Crystals of space group P3m1 that contain nitrogen, calculated maximum zone-centre phonon frequency without LO shift and formation energy

The table below lists the maximum zone-centre phonon frequency without LO shift and formation energy of 11 crystals of space group P3m1 that contain nitrogen, calculated with PBE in the unnamed plane-wave code. The calculations did not establish that every crystal here can be made. Several are so far only on paper.

| crystal | max. phonon at Γ, no LO shift (cm⁻¹) | formation energy (eV/atom) |
|---|---|---|
| GaIn2Sb2N | 473.7 | 0.21 |
| Ga2BiN3 | 586.9 | 0.16 |
| AlSbAsN | 634.6 | 0.41 |
| Sc2GaInN4 | 638.1 | -0.85 |
| MgSnN2 | 642.9 | -0.21 |
| Sc3Ga5N8 | 685.7 | -0.83 |
| AlGa5N6 | 755.9 | -0.59 |
| Al2GaN3 | 757.9 | -1.06 |
| ScBN2 | 1103.4 | -0.70 |
| InBN2 | 1181.7 | 0.24 |
| GaInB2N4 | 1205.0 | -0.05 |

No clear trend linked the formation energy to the maximum zone-centre phonon frequency without LO shift in this set of crystals. At the top of the range for formation energy was AlSbAsN with 0.41 eV/atom. At the bottom was Al2GaN3 with -1.06 eV/atom. The 3 crystals that contain scandium had a mean formation energy of -0.79 eV/atom, the others one of -0.11 eV/atom.